### The outward shift of the neighbours and maximum shift of a host atom of yttrium vacancies in crystals that contain nitrogen

Here we collect calculated values of the outward shift of the neighbours and maximum shift of a host atom for 12 yttrium vacancies in crystals that contain nitrogen. Every value comes from PBEsol calculations run in VASP.

| crystal | crystal structure | defect | mean outward shift of neighbours (Å) | max. shift of a host atom (Å) |
|---|---|---|---|---|
| Y2Sc2AlPN4 | Imm2 | Y vacancy (site 2 of 2), cell of 29 atoms | 0.148 | 0.5 |
| Y2ScAlN4 | P2/m | Y vacancy (site 1 of 2), cell of 31 atoms | 0.162 | 0.2 |
| Y2Al3N5 | R-3m | Y vacancy, cell of 39 atoms | 0.083 | 0.1 |
| Y3AlGaN5 | Cm | Y vacancy (site 3 of 3), cell of 29 atoms | 0.169 | 0.3 |
| Y3Sc2GaN6 | P3m1 | Y vacancy (site 3 of 3), cell of 35 atoms | 0.174 | 0.2 |
| YIn2N3 | P-3m1 | Y vacancy, cell of 23 atoms | 0.133 | 0.1 |
| YAl2InN4 | P3m1 | Y vacancy, +3% biaxial strain in the (0001) plane, cell of 31 atoms | 0.265 | 1.1 |
| Y2GaN3 | P3m1 | Y vacancy (site 2 of 2), cell of 23 atoms | 0.181 | 0.2 |
| YIn3N4 | Pm-3m | Y vacancy, cell of 31 atoms | 0.065 | 0.1 |
| YScInN3 | P3m1 | Y vacancy, cell of 23 atoms | 0.136 | 0.2 |
| Y2Sc3N5 | R-3m | Y vacancy, cell of 29 atoms | 0.169 | 0.2 |
| YSc2InN4 | P2/m | Y vacancy, cell of 31 atoms | 0.109 | 0.1 |

As a general trend, a crystal with a larger outward shift of the neighbours tends to have a larger maximum shift of a host atom too. The trend does not hold for the Y vacancy in Y3Sc2GaN6 and the Y vacancy in Y2Sc2AlPN4. Although the outward shift of the neighbours of the Y vacancy in Y3Sc2GaN6 is larger (0.174 Å against 0.148 Å), its maximum shift of a host atom of 0.2 Å is smaller than the 0.5 Å of the Y vacancy in Y2Sc2AlPN4. For the outward shift of the neighbours, the extremes are the Y vacancy in YAl2InN4 (0.265 Å) and the Y vacancy in YIn3N4 (0.065 Å), the former being the largest and the latter the smallest.